**Volume per atom and density of crystals that contain magnesium**

The following table gives the volume per atom and density of 18 crystals that contain magnesium. The values are results of PBEsol calculations carried out in VASP. The mean atomic mass is fixed by the composition and is not an outcome of the calculations.

| crystal | structure | volume per atom (Å³) | mean atomic mass (u) | density (g/cm³) |
|---|---|---|---|---|
| MgH2 | fluorite | 8.758 | 9 | 1.7 |
| MgNiH2 | P4/mmm | 8.343 | 21 | 4.2 |
| MgZnAl2Ga2O8 | Imm2 | 9.964 | 29 | 4.9 |
| Mg8SeS7 | P3m1 | 22.950 | 31 | 2.3 |
| Mg2ZnCdO4 | C2/m | 10.415 | 36 | 5.8 |
| CaMg2ZnCd2O6 | Cm | 14.080 | 40 | 4.7 |
| Mg2SeS | P4/nmm | 18.812 | 40 | 3.5 |
| MgMnCu4Si2S8 | Pm | 18.060 | 40 | 3.7 |
| LiMgInNi | F-43m | 15.347 | 51 | 5.5 |
| Mg2Cd | antifluorite | 24.626 | 54 | 3.6 |
| MgHf2O5 | Cmcm | 13.065 | 58 | 7.3 |
| MgCd7O8 | Cm | 15.678 | 59 | 6.2 |
| LaMgNi4 | F-43m | 14.454 | 66 | 7.6 |
| CaMg2Sb2 | P-3m1 | 27.859 | 66 | 4.0 |
| Mg3Zn5Te8 | Pmm2 | 29.928 | 89 | 4.9 |
| MgCdTe2 | P-6m2 | 26.645 | 98 | 6.1 |
| MgHf2Nb | Pmm2 | 20.113 | 119 | 9.8 |
| MgCdHg2Te4 | Pm | 34.239 | 131 | 6.4 |

Sorting the table by volume per atom shows the mean atomic mass increasing for the most part. Mg8SeS7 and MgHf2O5 do not fit the pattern. With 22.950 Å³, Mg8SeS7 has a larger volume per atom than MgHf2O5 with 13.065 Å³, yet the mean atomic mass of Mg8SeS7 (31 u) is lower than that of MgHf2O5 (58 u).